Crystals that contain silver compared by mean nearest-neighbour distance and formation energy

The table lists the mean nearest-neighbour distance and formation energy of 13 crystals that contain silver, all calculated with r2SCAN in VASP 6.6.1.

| crystal | mean nearest-neighbour distance (Å) | formation energy (eV/atom) |
|---|---|---|
| InCoAgAu (F-43m) | 2.807 | 0.0864 |
| Al5Ag (C2/m) | 2.808 | 0.0115 |
| AgAu2Sn3 (P-6m2) | 2.825 | -0.0695 |
| Ag2Hg4Pd3 (Fmm2) | 2.836 | -0.0829 |
| RbIn6Ag4 (P-6m2) | 2.973 | -0.1144 |
| AgAsS (Pnma) | 2.325 | -0.1307 |
| Ag3SCl2 (Immm) | 2.631 | -0.3945 |
| Cu3AgBr4 (P-43m) | 2.489 | -0.4446 |
| NaAgO (half-Heusler) | 2.422 | -0.6506 |
| MgAg2SnS4 (Ama2) | 2.443 | -0.6574 |
| Ag3SbO4 (R3c) | 2.051 | -0.6765 |
| NaAgO (P-42m) | 2.086 | -0.7169 |
| NaAgCl2 (P3m1) | 2.781 | -1.3520 |

On the whole, the crystals with a larger mean nearest-neighbour distance are also the ones with a higher formation energy. NaAgCl2 breaks this: its mean nearest-neighbour distance is larger than that of AgAsS, 2.781 Å against 2.325 Å, yet its formation energy is lower, -1.3520 eV/atom against -0.1307 eV/atom.